Crystals of space group I4_1/a: calculated mean nearest-neighbour distance and density

This memo covers 9 crystals of space group I4_1/a. For each one the table gives the mean nearest-neighbour distance and density, calculated with MACE-MPA-0+D3(BJ) in MACE 0.3.16.

```
crystal  mean nearest-neighbour distance (Å)  density (g/cm³)
HfSiO4                                1.7402             7.67
ZrSiO4                                1.7445             5.03
LuVO4                                 1.8461             7.00
HfGeO4                                1.8464             8.39
ZrGeO4                                1.8505             5.90
ThGeO4                                1.8821             8.02
HfSnO4                                2.0224             8.74
ZrSnO4                                2.0284             6.46
GeSnS4                                2.2692             3.75
```

No crystal in the table exceeds GeSnS4 in mean nearest-neighbour distance (2.2692 Å), and none falls below HfSiO4 (1.7402 Å). Knowing the mean nearest-neighbour distance of a crystal in this set tells me little about its density. A close match in mean nearest-neighbour distance does not mean a close match in density. HfSnO4 (2.0224 Å) and ZrSnO4 (2.0284 Å) show this, with densities of 8.74 g/cm³ and 6.46 g/cm³. I see a steady increase of the mean nearest-neighbour distance in HfSiO4 1.7402 Å, HfGeO4 1.8464 Å, HfSnO4 2.0224 Å, where one element moves down its group from one crystal to the next.